# Summary of calculated mean nearest-neighbour distance and work function in films with (11-20) faces

For 11 films with (11-20) faces, the table gives the mean nearest-neighbour distance and work function. These are calculated values, obtained with PBE in GPAW.

| crystal | crystal structure | film | mean nearest-neighbour distance (Å) | work function (eV) |
|---|---|---|---|---|
| ZrHf2(11-20) | – | 10 Å, Zr at the surface | 3.0534 | 3.08 |
| Hf(11-20) | – | 10 Å, Hf at the surface | 3.0356 | 3.18 |
| InTl(11-20) | R-3m | 5.2 Å | 3.4003 | 3.86 |
| Zn3Cd2Ag(11-20) | – | 9 Å, Ag at the surface | 2.6804 | 3.89 |
| CaAlSi(11-20) | P-6m2 | 6.3 Å | 2.6765 | 4.00 |
| InHg(11-20) | – | 7 Å, Hg at the surface | 3.0760 | 4.06 |
| TaNbSi(11-20) | P3m1 | 8.4 Å | 2.5078 | 4.18 |
| Bi(11-20) | – | 12 Å, Bi at the surface | 3.0005 | 4.23 |
| CrTe(11-20) | NiAs type | 6.2 Å | 2.7477 | 4.26 |
| Al3CuAg(11-20) | P3m1 | 6.4 Å | 2.5661 | 4.42 |
| WN(11-20) | WC type | 8.6 Å | 2.1378 | 4.49 |

Crystals with a larger work function mostly have a smaller mean nearest-neighbour distance, though the trend is not strict. Compare Bi(11-20) and CaAlSi(11-20). The work function is larger for Bi(11-20) (4.23 eV against 4.00 eV), but the mean nearest-neighbour distance of Bi(11-20) is larger (3.0005 Å against 2.6765 Å), contrary to the trend. The work function spans from 3.08 eV for ZrHf2(11-20) to 4.49 eV for WN(11-20).